Computed mean nearest-neighbour distance and maximum zone-centre phonon frequency without LO shift for a set of crystals of space group P-6m2

This table collects the calculated mean nearest-neighbour distance and maximum zone-centre phonon frequency without LO shift of 11 crystals of space group P-6m2. VASP 6.6.1 serves for all calculations, which use PBE.

```
crystal  mean nearest-neighbour distance (Å)  max. phonon at Γ, no LO shift (cm⁻¹)
SiC                                     1.77                                   858
OsBC                                    1.95                                  1189
LiScO2                                  2.06                                   515
ZrNbN2                                  2.24                                   626
Ta2SeC                                  2.39                                   531
Cr2AsP                                  2.44                                   325
GaIr2Sb                                 2.63                                   181
Al2CuAg                                 2.63                                   275
Na6BiP                                  2.97                                   210
BaPtSb                                  2.99                                   165
K3BrCl2                                 3.23                                   180
```

The largest mean nearest-neighbour distance belongs to K3BrCl2 (3.23 Å) and the smallest mean nearest-neighbour distance to SiC (1.77 Å). A higher maximum zone-centre phonon frequency without LO shift mostly goes with a smaller mean nearest-neighbour distance in this set.

One exception is OsBC: its maximum zone-centre phonon frequency without LO shift is higher than that of SiC (1189 cm⁻¹ against 858 cm⁻¹), yet its mean nearest-neighbour distance is larger (1.95 Å against 1.77 Å). GaIr2Sb and K3BrCl2 show that a similar maximum zone-centre phonon frequency without LO shift (181 cm⁻¹, 180 cm⁻¹) does not imply a similar mean nearest-neighbour distance (2.63 Å, 3.23 Å).